Computed effective electron mass, formation energy, mean nearest-neighbour distance and refractive index at 193 nm for a set of crystals of two elements

For 8 crystals of two elements, the effective electron mass, formation energy, mean nearest-neighbour distance and refractive index at 193 nm were calculated with rev-vdW-DF2 using VASP. The results are given in the table below.

| crystal | structure | electron mass (mₑ) | formation energy (eV/atom) | mean nearest-neighbour distance (Å) | refractive index at 193 nm |
|---|---|---|---|---|---|
| ZrS2 | CdI2 type | 0.595 | -1.711 | 2.5658 | 1.74 |
| PbO | Pbcm | 0.326 | -1.241 | 2.2578 | 1.72 |
| RuO4 | C2/c | 2.444 | -0.798 | 1.7001 | 1.76 |
| SnS | Cmcm | 0.203 | -0.588 | 2.6040 | 0.94 |
| WSe2 | P6_3/mmc | 0.480 | -0.551 | 2.5460 | 1.65 |
| Sb2S3 | Pnma | 0.435 | -0.395 | 2.5536 | 1.14 |
| AuCl3 | P2_1/c | 1.769 | -0.386 | 2.3005 | 2.01 |
| P2S3 | Pnma | 0.343 | -0.147 | 2.1627 | 1.72 |

With 2.01, AuCl3 showed the highest refractive index at 193 nm of all entries. At the other end, the refractive index at 193 nm of SnS was 0.94. Crystals with a higher refractive index at 193 nm generally had a larger effective electron mass, although the trend was not strict. The trend was broken by PbO and Sb2S3: although the refractive index at 193 nm was higher for PbO (1.72) than for Sb2S3 (1.14), the effective electron mass of PbO was smaller, at 0.326 mₑ against 0.435 mₑ. Averaged over the 4 crystals that contain sulfur, the refractive index at 193 nm was 1.39, whereas the average over the rest was 1.78.